Crystals of four elements, calculated density of states near the Fermi level and net spin moment per atom

We ran LAK calculations in VASP for 8 crystals of four elements. The table shows the resulting density of states near the Fermi level and net spin moment per atom. We did not relax the structures again here. They had already been relaxed with LDA.

```
crystal             DOS within 0.2 eV of the Fermi level (states/eV per atom)  net moment per atom (μB)
Sr2HfFeO6 (Fm-3m)                                                         0.4                       0.2
AlFeBi2O6 (I4/m)                                                          0.5                       0.1
Ba2TaFeO6 (P4/mmm)                                                        0.1                       0.5
RbInCuN2 (P-4m2)                                                          0.1                       0.2
AlRuBi2O6 (I4/m)                                                          0.4                       0.1
Mn6ZnAgN2 (P4/mmm)                                                        0.4                       1.9
TiCrCN (P4/mmm)                                                           0.2                       0.7
Mn6ZnGeC2 (P4/mmm)                                                        0.6                       1.6
```

The 4 crystals that contain oxygen have a mean net spin moment per atom of 0.2 μB. The others average 1.1 μB. Sorting by density of states near the Fermi level does not bring any clear order into the net spin moment per atom.

Not every crystal here is known to be makeable. Calculations like these cannot settle that. Some exist only on paper.